## Table of volume per atom and Poisson's ratio for crystals of three elements

The volume per atom and Poisson's ratio shown here for 10 crystals of three elements are calculated values. CP2K 2026.2 was used, with optB88-vdW as the method.

```
crystal          structure  volume per atom (Å³)  Poisson's ratio
HfTiC2              P4/mmm                  11.5            0.199
CsRb3H4              Pm-3m                  28.1            0.203
ZrTiS4               P-3m1                  21.1            0.228
BaTiO3    cubic perovskite                  13.1            0.231
WMoS4                P-6m2                  18.3            0.233
TiSeS                 P3m1                  21.0            0.235
Y2Ge2Te5             P-3m1                  32.2            0.252
InCuTe2              I-42d                  31.9            0.322
LuPd2Sn            Heusler                  19.2            0.375
ScAgO2                R-3m                  14.0            0.376
```

The largest volume per atom in the table is found for Y2Ge2Te5 (32.2 Å³), the smallest for HfTiC2 (11.5 Å³). When the Poisson's ratio and the volume per atom are compared across the table, no consistent relation is found. A mean volume per atom of 16.7 Å³ is found for the 4 crystals that contain titanium, compared with 23.9 Å³ for the rest.